# Calculated minimum optical phonon frequency and density of crystals that contain antimony

This table covers 15 crystals that contain antimony. The minimum optical phonon frequency and density shown for each were computed with rVV10, and the runs were done in the unnamed plane-wave code.

```
crystal             min. optical phonon at Γ (cm⁻¹)  density (g/cm³)
Sc2GeSb2Te7 (P3m1)                            18.44            5.695
CdSb4Te7 (P-3m1)                              18.68            6.204
In3GeSbSe7 (P3m1)                            −71.94            5.709
SbTeS2 (P1)                                   40.25            4.589
Sb4TeSe5 (Cm)                                 38.48            5.731
GaB3Sb2N2 (Pmm2)                            −530.97            4.851
AlB5Sb6 (P-62m)                             −165.39            4.396
B3SbN2 (P6_3/mmc)                           −461.23            3.504
Sb2Se3 (Pnma)                                 12.29            5.529
YPbSbI2 (P-6m2)                              −78.31            4.401
In4BiSb3 (I4mm)                               28.48            6.958
GaGe2SbTe5 (P3m1)                            −52.23            6.001
Al2B2SbN3 (P-6m2)                           −413.98            3.398
GeSb2S4 (I-4m2)                             −168.38            4.361
SbBr3O (C2/m)                                −41.83            4.880
```

There is a tendency for the density and the minimum optical phonon frequency to rise together, so a higher density usually comes with a higher minimum optical phonon frequency. Compare GaGe2SbTe5 and SbTeS2. The density is higher for GaGe2SbTe5 (6.001 g/cm³ against 4.589 g/cm³), but the minimum optical phonon frequency of GaGe2SbTe5 is lower (−52.23 cm⁻¹ against 40.25 cm⁻¹), contrary to the trend.

In this table, In4BiSb3 has the highest density, at 6.958 g/cm³, and Al2B2SbN3 the lowest, at 3.398 g/cm³. A similar density does not mean a similar minimum optical phonon frequency. For GaB3Sb2N2 and SbBr3O the density is 4.851 g/cm³ and 4.880 g/cm³, but the minimum optical phonon frequency is −530.97 cm⁻¹ and −41.83 cm⁻¹. A word on reading the phonon table: frequencies are imaginary wherever a negative number is shown, and that tells us the structure is unstable in this form.